### Calculated work function and density of states near the Fermi level of films with (110) faces

Calculations with PBE+D3(BJ) in VASP 6.6.1 provided the work function and density of states near the Fermi level of the 9 films with (110) faces in the table. The calculations used crystal structures that had been relaxed with PBEsol.

| crystal | crystal structure | film | work function (eV) | DOS within 0.2 eV of the Fermi level (states/eV per atom) |
|---|---|---|---|---|
| LiZn(110) | CsCl type | 4.3 Å | 3.0 | 0.565 |
| Li2ZnGe(110) | F-43m | 6.5 Å | 3.9 | 0.347 |
| Au(110) | bcc | 4.6 Å | 5.3 | 0.312 |
| Cu7Sb2(110) | – | 11 Å, Sb at the surface | 4.0 | 0.305 |
| ZnCu(110) | CsCl type | 10.3 Å | 4.7 | 0.304 |
| Cu(110) | fcc | 18.9 Å | 4.3 | 0.292 |
| Cu7Ag2(110) | – | 11 Å, Ag at the surface | 4.1 | 0.291 |
| BaCaSi4(110) | C222_1 | 19.5 Å | 2.7 | 0.264 |
| Si2GeC(110) | Pmn2_1 | 9.2 Å | 4.3 | 0.234 |

The largest work function in the table is found for Au(110), with 5.3 eV. The smallest work function is that of BaCaSi4(110), with 2.7 eV. Sorting the crystals by work function does not produce any clear ordering in density of states near the Fermi level.